## Table of surface energy and mean nearest-neighbour distance for films that contain gallium

The table lists the surface energy and mean nearest-neighbour distance of 14 films that contain gallium. All values come from calculations with SevenNet-0 in SevenNet.

```
crystal,crystal structure,film,surface energy (J/m²),mean nearest-neighbour distance (Å)
AlGaCoRu(110),P4mm,6.3 Å,1.935,2.478
GaN(110),zinc blende,7.9 Å,1.584,1.917
Al2GaNi2(11-20),P3m1,6.0 Å,1.134,2.420
AlGaO3(001),C2/m,22.2 Å,1.085,1.810
AlGa5P6(010),Cm,11.7 Å,0.692,2.355
Zn2GaNO2(100),Cmc2_1,14.4 Å,0.673,1.938
ZnGaAu(10-10),P-62m,6.3 Å,0.609,2.662
AlGaIn3P5(11-20),R3m,6.1 Å,0.572,2.432
GaIn2SbAs2(010),Imm2,13.1 Å,0.457,2.587
Al3Ga2Sb5(11-20),R3m,6.6 Å,0.400,2.660
AlGaInAs3(11-20),P3m1,4.2 Å,0.380,2.476
AlGa2In2As5(11-20),R3m,4.1 Å,0.370,2.487
Ga3In2Sb5(11-20),R3m,8.9 Å,0.321,2.715
GaTlSe2(100),I4/mcm,11.9 Å,0.089,2.665
```

Crystals with a higher surface energy tend to have a smaller mean nearest-neighbour distance, though not in every case. AlGaCoRu(110) runs against this trend. Its surface energy is higher than that of Zn2GaNO2(100) (1.935 J/m² against 0.673 J/m²), yet its mean nearest-neighbour distance is larger (2.478 Å against 1.938 Å). Likewise, ZnGaAu(10-10) has a higher surface energy than AlGaInAs3(11-20) (0.609 J/m² against 0.380 J/m²) and still a larger mean nearest-neighbour distance (2.662 Å against 2.476 Å).